### Calculated bulk modulus and maximum zone-centre phonon frequency without LO shift for crystals that contain scandium

This table holds calculated values of the bulk modulus and maximum zone-centre phonon frequency without LO shift for 15 crystals that contain scandium. The calculations were done in MACE at the MACE-MPA-0 level.

```
crystal         structure  bulk modulus (GPa)  max. phonon at Γ, no LO shift (cm⁻¹)
ScAl2Ga5O12            R3                 201                                   684
ScAl2CNO             R-3m                 184                                   680
ScAlO3               Imma                 183                                   728
ScTi2BiO6              R3                 156                                   484
Sc2HfO5            Cmc2_1                 155                                   708
Sc2SiGeO7              Cm                 148                                  1013
Sc2NbO5            Cmc2_1                 147                                   610
Sc2AlGa3N6           P31m                 144                                   676
ScMnBC               P4mm                 135                                  1169
BaSc2SnO6              R3                 125                                   640
Sc3GaO              Pm-3m                 105                                   433
ScNiBi       half-Heusler                  96                                   213
Sc3BBi              Pm-3m                  65                                   356
ScAlAs2              Pnma                  59                                   285
KScPBr                R3m                  37                                   279
```

- Crystals with a higher maximum zone-centre phonon frequency without LO shift mostly have a higher bulk modulus as well, although this is a tendency rather than a strict rule.
- An exception appears with ScMnBC and ScAl2CNO. The bulk modulus of ScMnBC is lower (135 GPa, against 184 GPa for ScAl2CNO), even though ScMnBC has the higher maximum zone-centre phonon frequency without LO shift (1169 cm⁻¹, against 680 cm⁻¹).
- For the 9 crystals that contain oxygen, the mean bulk modulus comes to 156 GPa. The remaining crystals average 89 GPa.